**Mean nearest-neighbour distance, minimum direct gap and formation energy of crystals that contain oxygen**

This table summarizes calculated values of mean nearest-neighbour distance, minimum direct gap and formation energy for 11 crystals that contain oxygen. Each value comes from r2SCAN, as implemented in GPAW.

```
crystal,structure,mean nearest-neighbour distance (Å),minimum direct gap (eV),formation energy (eV/atom)
ZnCd5O6,P-3m1,2.3054,0.221,-1.26
Sr2In2O5,Ima2,2.1653,1.440,-2.35
KNbO3,cubic perovskite,2.1585,2.651,-2.79
ZrGe2S2O4,P1,1.8717,2.981,-1.76
Mg2ZnO3,P-6m2,2.0071,2.995,-2.46
KNO3,R3m,1.5594,3.562,-1.05
TiO2,P6_222,1.8106,3.991,-3.16
Hf2SiSnO8,I-4m2,1.8344,4.235,-2.96
HfO2,rutile,2.0887,4.477,-3.76
Sc2PbB2O7,R32,1.6040,4.702,-2.78
HfO2,Pca2_1,2.0637,5.161,-3.78
```

The largest minimum direct gap in the table belongs to HfO2 (Pca2_1) (5.161 eV), and the smallest to ZnCd5O6 (0.221 eV). In most cases, a crystal with a higher formation energy than another has a smaller minimum direct gap. Not every pair follows this pattern. Although KNO3 has a higher formation energy than Sr2In2O5, -1.05 eV/atom versus -2.35 eV/atom, its minimum direct gap of 3.562 eV is larger than that of Sr2In2O5, which is 1.440 eV. The crystals KNbO3 and Sc2PbB2O7 have nearly the same formation energy, -2.79 eV/atom and -2.78 eV/atom, yet their minimum direct gaps differ clearly, at 2.651 eV and 4.702 eV. The 3 crystals that contain hafnium have a mean minimum direct gap of 4.624 eV, compared with 2.818 eV for the rest.